## Calculation of density of states near the Fermi level, mean nearest-neighbour distance and work function for films with (100) faces that contain silicon

The density of states near the Fermi level, mean nearest-neighbour distance and work function of 12 films with (100) faces that contain silicon have been calculated with PBEsol, using VASP 6.6.1. The results are collected in the following table.

```
crystal           crystal structure                     film  DOS within 0.2 eV of the Fermi level (states/eV per atom)  mean nearest-neighbour distance (Å)  work function (eV)
NbWSi2As2(100)                    –   8 Å, As at the surface                                                        0.5                               2.6291                 4.8
HfTiSi2(100)                      –   7 Å, Hf at the surface                                                        0.5                               2.6586                 3.7
MoSiO4(100)                       –   10 Å, O at the surface                                                        0.2                               1.8192                 5.9
WMoSi2As2(100)                    –   8 Å, As at the surface                                                        0.7                               2.6094                 4.8
Ni4Si3Ge(100)                     –  10 Å, Ge at the surface                                                        0.4                               2.2883                 4.7
SiC(100)                       Pmma                    7.5 Å                                                        0.3                               1.7591                 4.7
TiMoSi3Ge(100)                   C2                    6.2 Å                                                        0.7                               2.5255                 4.4
BaCa2Si3(100)                     –   7 Å, Ca at the surface                                                        0.6                               2.7870                 3.5
Co2NiSi6(100)                  Immm                    5.6 Å                                                        0.5                               2.2861                 5.0
PdIrSi2(100)                 Pmn2_1                    8.7 Å                                                        0.4                               2.3588                 4.9
TiMoSi2(100)                   Imm2                    6.2 Å                                                        0.6                               2.4954                 3.8
Zr2Pt6Si3Ge(100)                  –   7 Å, Zr at the surface                                                        0.4                               2.4743                 3.2
```

Crystals with a larger mean nearest-neighbour distance tend to have a higher density of states near the Fermi level as well. This tendency is not followed by HfTiSi2(100) and TiMoSi3Ge(100). Although HfTiSi2(100) has the larger mean nearest-neighbour distance (2.6586 Å, compared with 2.5255 Å for TiMoSi3Ge(100)), its density of states near the Fermi level of 0.5 states/eV per atom is lower than the 0.7 states/eV per atom of TiMoSi3Ge(100). Of all entries, BaCa2Si3(100) has the largest mean nearest-neighbour distance, at 2.7870 Å, while SiC(100) has the smallest, at 1.7591 Å.